Calculated volume per atom, Young's modulus and Poisson's ratio of crystals of two elements

The table below lists the volume per atom, Young's modulus and Poisson's ratio of 16 crystals of two elements, all calculated with MACE-MPA-0 in MACE.

| crystal | structure | volume per atom (Å³) | Young's modulus (GPa) | Poisson's ratio |
|---|---|---|---|---|
| Sn5C3 | P-43m | 20.4 | 85.2 | 0.3623 |
| SiGe | P-3m1 | 21.8 | 112.9 | 0.2588 |
| CoCl2 | I-42d | 28.7 | 10.8 | 0.2378 |
| W2P3 | P-6m2 | 15.5 | 216.1 | 0.3402 |
| CaHg | CsCl type | 27.5 | 45.1 | 0.2570 |
| CaIn3 | Cu3Au type | 26.5 | 45.2 | 0.2494 |
| Mn3Fe5 | Im-3m | 11.2 | 196.8 | 0.1955 |
| CoCu5 | P2/m | 11.8 | 147.3 | 0.3232 |
| CuAg | P2_1/m | 15.1 | 82.3 | 0.3617 |
| ZnNi | CsCl type | 12.1 | 105.0 | 0.3742 |
| AuPt | P4/mmm | 16.7 | 109.1 | 0.3962 |
| MgAl | R-3m | 19.6 | 62.8 | 0.3075 |
| PbF2 | fluorite | 18.1 | 65.1 | 0.3279 |
| AgMo | Cmmm | 16.6 | 126.5 | 0.3847 |
| TiN | rock salt | 9.5 | 401.4 | 0.2240 |
| ZrO2 | I4_1/amd | 15.0 | 82.4 | 0.4102 |

The volume per atom and the Young's modulus tend to move in opposite directions: where the volume per atom is larger, the Young's modulus is usually lower. A case that runs against it is SiGe, whose volume per atom of 21.8 Å³ exceeds the 15.1 Å³ of CuAg, while its Young's modulus of 112.9 GPa is higher than the value for CuAg, 82.3 GPa.

Once more the tendency fails for W2P3 and ZnNi. Of the two, W2P3 shows the larger volume per atom, 15.5 Å³ against 12.1 Å³, but W2P3's Young's modulus of 216.1 GPa is higher than the value of 105.0 GPa obtained for ZnNi. The volume per atom is largest for CoCl2, at 28.7 Å³, and smallest for TiN, at 9.5 Å³.